# Calculated maximum atomic spin moment, substitution energy, change in volume per atom and distance to the site's neighbours of gallium-doped crystals

The following table gives maximum atomic spin moment, substitution energy, change in volume per atom and distance to the site's neighbours for 9 gallium-doped crystals. The values were obtained from PBEsol calculations performed with the unnamed plane-wave code.

```
crystal     crystal structure                      defect  max. spin moment of an atom (μB)  substitution energy (eV)  change in volume (%)  mean distance to neighbours (Å)
Mg2HfGeO6                  R3  Ga-doped, cell of 40 atoms                             0.083                       6.6                 -1.20                           2.0184
La2Ti2O7               Cmc2_1  Ga-doped, cell of 44 atoms                             0.316                       6.1                 -0.06                           1.9635
BaGeB2O6                  R-3  Ga-doped, cell of 70 atoms                             0.049                       1.7                  0.52                           1.9740
HfCoNiSi2               I-4m2  Ga-doped, cell of 25 atoms                             0.177                       1.1                  0.67                           2.3154
PbO2                     Pa-3  Ga-doped, cell of 24 atoms                             0.130                      -0.3                 -3.28                           2.0427
FeNi3              Cu3Au type  Ga-doped, cell of 32 atoms                             2.881                      -0.4                  0.92                           2.5023
Co                        hcp  Ga-doped, cell of 36 atoms                             1.657                      -0.5                  0.56                           2.4886
Fe4CoNi2Pt             P4/mmm  Ga-doped, cell of 32 atoms                             2.582                      -0.6                  0.85                           2.6115
Fe2CoNi2               I4/mmm  Ga-doped, cell of 25 atoms                             2.443                      -0.9                  0.90                           2.5084
```

A larger change in volume per atom is, for the most part, accompanied by a larger maximum atomic spin moment. The tendency does not hold for Ga-doped BaGeB2O6 and Ga-doped PbO2. Although Ga-doped BaGeB2O6 has a larger change in volume per atom (0.52 %, against -3.28 % for Ga-doped PbO2), its maximum atomic spin moment of 0.049 μB is smaller than the 0.130 μB of Ga-doped PbO2. The largest maximum atomic spin moment in the table belongs to Ga-doped FeNi3 (2.881 μB). The smallest belongs to Ga-doped BaGeB2O6 (0.049 μB).

All defects are neutral, and their energies refer to atoms exchanged with the pure elements.